The defect formation energy and gap between filled and empty levels listed here for 11 selenium vacancies are calculated values. We obtained them with PBEsol in GPAW.

```
crystal	crystal structure	defect	defect formation energy (eV)	gap between filled and empty levels (eV)
Ti3SnSe8	–	Se vacancy (next to 3 Ti), sheet, cell of 35 atoms	1.0	0.000
Pb4TeSe3	R-3m	Se vacancy (site 1 of 2), cell of 31 atoms	2.2	0.000
ZrSnSe2S2	Cc	Se vacancy (next to 2 Sn and 1 Zr), cell of 23 atoms	0.9	0.000
SrSe	I4/mmm	Se vacancy, +3% biaxial strain in the (001) plane, cell of 31 atoms	0.4	0.155
Pb3SeS2	P-3m1	Se vacancy, cell of 35 atoms	2.1	0.162
Sb4Se5S	–	Se vacancy (site 2 of 3), sheet, cell of 19 atoms	1.3	0.261
KFeSe2	C2/c	Se vacancy, cell of 31 atoms	2.1	0.302
BiSb3Se6	–	Se vacancy (site 1 of 6), sheet, cell of 19 atoms	1.4	0.305
Pb2SeS	R-3m	Se vacancy, cell of 27 atoms	2.2	0.358
Sb2Se3	–	Se vacancy (3-fold site), sheet, cell of 34 atoms	1.3	0.364
ZnSe2	Pa-3	Se vacancy, cell of 23 atoms	0.4	0.746
```

The 3 crystals that contain lead have a mean defect formation energy of 2.2 eV. The others have a mean of 1.1 eV. Within this set, there is no clear link between defect formation energy and gap between filled and empty levels.

Each defect is neutral. Its energy is for atoms taken from or returned to the pure elements.